Here, 15 crystals that contain silicon are listed with their mean nearest-neighbour distance, Young's modulus, Poisson's ratio and elastic constant C44. Each value was computed with PET-MAD-S 1.6 in UPET.

| crystal | structure | mean nearest-neighbour distance (Å) | Young's modulus (GPa) | Poisson's ratio | C44 (GPa) |
|---|---|---|---|---|---|
| TiNbSi2 | P4/mmm | 2.55 | 127.39 | 0.34 | 13.96 |
| NaCuSi | P6_3/mmc | 2.58 | 44.74 | 0.33 | 16.95 |
| ZrSi2C3 | P3m1 | 1.93 | 170.45 | 0.34 | 18.26 |
| SiSn5 | P-3m1 | 2.72 | 56.10 | 0.29 | 19.51 |
| BaAl4Si3 | P4/mmm | 2.67 | 54.49 | 0.32 | 19.86 |
| LaZn3Si2 | P6/mmm | 2.67 | 74.94 | 0.35 | 21.48 |
| CdSiAs2 | P3m1 | 2.41 | 60.30 | 0.33 | 22.11 |
| Si4Ge5Sn3 | P3m1 | 2.48 | 89.46 | 0.26 | 30.17 |
| Si3As3N | P6_3/m | 2.01 | 98.54 | 0.29 | 41.06 |
| ZnCu2SiS4 | I-4 | 2.21 | 86.75 | 0.32 | 45.96 |
| HfMoSi | P3m1 | 2.53 | 146.28 | 0.33 | 82.79 |
| NbInSi2O8 | I-4m2 | 1.70 | 255.31 | 0.31 | 92.71 |
| Si4PbC5 | R3m | 1.91 | 307.85 | 0.21 | 104.74 |
| VSiGe | I4mm | 2.59 | 301.36 | 0.18 | 190.76 |
| SiC5 | P-3m1 | 1.58 | 720.11 | 0.15 | 283.56 |

In most cases, a higher Young's modulus goes with a higher elastic constant C44. Comparing TiNbSi2 and CdSiAs2 shows an exception. The Young's modulus is higher for TiNbSi2 (127.39 GPa) than for CdSiAs2 (60.30 GPa). The elastic constant C44, however, is lower for TiNbSi2 (13.96 GPa) than for CdSiAs2 (22.11 GPa). Another case is ZrSi2C3 compared with ZnCu2SiS4. Here ZrSi2C3 has 170.45 GPa for the Young's modulus and ZnCu2SiS4 has 86.75 GPa. For the elastic constant C44, the value of ZrSi2C3 is 18.26 GPa and that of ZnCu2SiS4 is 45.96 GPa. This means that ZrSi2C3 has the higher Young's modulus but a lower elastic constant C44. Of the crystals in the table, 3 contain carbon. Their mean Young's modulus is 399.47 GPa. The mean Young's modulus of all others is 116.31 GPa. SiC5 has a Young's modulus of 720.11 GPa. This is the highest Young's modulus in the table. NaCuSi has the lowest Young's modulus, at 44.74 GPa.